Results for crystals that contain nickel: density and Fermi velocity

The table lists the density and Fermi velocity of 8 crystals that contain nickel, calculated with PBEsol in GPAW 26.7.0.

| crystal | density (g/cm³) | mean Fermi velocity (×10⁵ m/s) |
|---|---|---|
| MgZnNi2 (Heusler) | 7.0 | 4.53 |
| Mn2NiPt (Cmmm) | 11.3 | 3.87 |
| VNiPt (Imm2) | 13.3 | 3.62 |
| NiRu3 (Immm) | 11.7 | 3.44 |
| NiPt2Ru (P4/mmm) | 16.9 | 2.95 |
| Ti2NiRh (P4/mmm) | 7.7 | 2.73 |
| HfVNi2 (P4/mmm) | 10.6 | 2.48 |
| MnNi2Pt (Pmm2) | 12.4 | 2.33 |

The highest density belongs to NiPt2Ru (16.9 g/cm³), the lowest to MgZnNi2 (7.0 g/cm³). Across these crystals, knowing the density tells little about the Fermi velocity. Averaged over the 4 crystals that contain platinum, the density is 13.5 g/cm³, compared with 9.2 g/cm³ for the rest.